**Table of Debye temperature, density of states near the Fermi level, Young's modulus and elastic constant C11 for crystals that contain gold**

The following 12 crystals that contain gold were calculated with PBEsol. The program was the unnamed code. The table shows their Debye temperature, density of states near the Fermi level, Young's modulus and elastic constant C11.

```
crystal	structure	elastic Debye temperature (K)	DOS within 0.2 eV of the Fermi level (states/eV per atom)	Young's modulus (GPa)	C11 (GPa)
AuPt	P4/mmm	184.75	0.81	110	316.65
ScAlAu	P6_3mc	330.72	0.57	144	235.94
InNiAu2	P4/mmm	203.81	0.55	95	187.91
LiGaAu	half-Heusler	94.04	0.43	13	70.64
ThAl2Au2	P4/nmm	260.89	0.40	135	197.90
Ga2Au	CdI2 type	203.18	0.31	72	89.33
LaAuSb2	P4/nmm	214.49	0.30	89	125.12
LiAu8	I4/mmm	165.28	0.27	78	197.99
In2Cu2Au	P3m1	244.15	0.26	101	152.79
InAuTe2	R3m	135.72	0.24	33	77.28
CdAu2GeTe4	I-42m	152.08	0.15	41	65.28
CdAu2SnTe4	I-42m	146.28	0.14	38	61.47
```

A trend is visible. Crystals with a higher density of states near the Fermi level mostly show a higher elastic constant C11. LiGaAu is an exception. Its density of states near the Fermi level is higher than that of LiAu8 (0.43 states/eV per atom against 0.27 states/eV per atom). Yet its elastic constant C11, 70.64 GPa, is lower than that of LiAu8, 197.99 GPa. Ga2Au is a further exception. Its density of states near the Fermi level is higher than that of In2Cu2Au, 0.31 states/eV per atom against 0.26 states/eV per atom. Yet its elastic constant C11 is lower, 89.33 GPa against 152.79 GPa. On average, the density of states near the Fermi level is 0.18 states/eV per atom for the 3 crystals that contain tellurium, and 0.43 states/eV per atom for the rest.